PET-OMat-S calculations in UPET 0.3.1 gave the density and mean nearest-neighbour distance listed here for 8 crystals of space group R-3m. Unlike the other columns, the mean atomic mass is fixed by the formula.

| crystal | mean atomic mass (u) | density (g/cm³) | mean nearest-neighbour distance (Å) |
|---|---|---|---|
| CaLiMg3B3N6 | 16.9 | 2.58 | 1.6897 |
| KScO2 | 29.0 | 3.42 | 2.3114 |
| ZnGeS2 | 50.5 | 4.57 | 2.6115 |
| Pb5TeSe2S2 | 138.6 | 7.72 | 3.0815 |
| GaIn3N4 | 58.8 | 7.97 | 2.2876 |
| SmLuTe2 | 145.1 | 8.24 | 3.0505 |
| Zr2Hf3C5 | 77.8 | 10.14 | 2.3319 |
| Ru6GeAs | 94.2 | 10.92 | 2.5132 |

Broadly, mean nearest-neighbour distance and mean atomic mass rise together, so a larger mean nearest-neighbour distance usually means a higher mean atomic mass. Compare ZnGeS2 and Zr2Hf3C5: the mean nearest-neighbour distance is 2.6115 Å against 2.3319 Å, so larger for ZnGeS2, but the mean atomic mass of ZnGeS2, 50.5 u, is lower than the 77.8 u of Zr2Hf3C5. The mean nearest-neighbour distance is largest for Pb5TeSe2S2, at 3.0815 Å, and smallest for CaLiMg3B3N6, at 1.6897 Å.